The table below lists the effective electron mass and band gap of 7 crystals that contain antimony, calculated with r2SCAN in the unnamed code. All calculations use structures relaxed beforehand with PBEsol. No calculation is needed for the mean atomic mass, which is determined by the formula.

```
crystal                mean atomic mass (u)  electron mass (mₑ)  band gap (eV)
Al2In4Sb3P3 (Cm)                      80.95               0.092          0.534
AlGa4SbAs4 (Cm)                       72.73               0.062          0.833
Li2NbSbO6 (R-3)                       32.45               0.726          3.379
Sb4SeS5 (P2_1/m)                      72.63               0.476          1.273
Sc2Ga2SbN5 (I-4m2)                    42.12               2.056          0.381
La2TaSbO8 (Cm)                        59.04               1.446          3.782
Al3Ga5InSb3As6 (P31m)                 75.51               0.070          0.509
```

- The effective electron mass ranges from 0.062 mₑ for AlGa4SbAs4 to 2.056 mₑ for Sc2Ga2SbN5.
- There is a tendency for the effective electron mass to be smaller where the mean atomic mass is higher.
- One case against the tendency: Al2In4Sb3P3, with a higher mean atomic mass than AlGa4SbAs4 (80.95 u against 72.73 u), has an effective electron mass of 0.092 mₑ, which is larger than the 0.062 mₑ of AlGa4SbAs4.
- A mean effective electron mass of 0.075 mₑ holds for the 3 crystals that contain aluminium, against 1.176 mₑ for all others.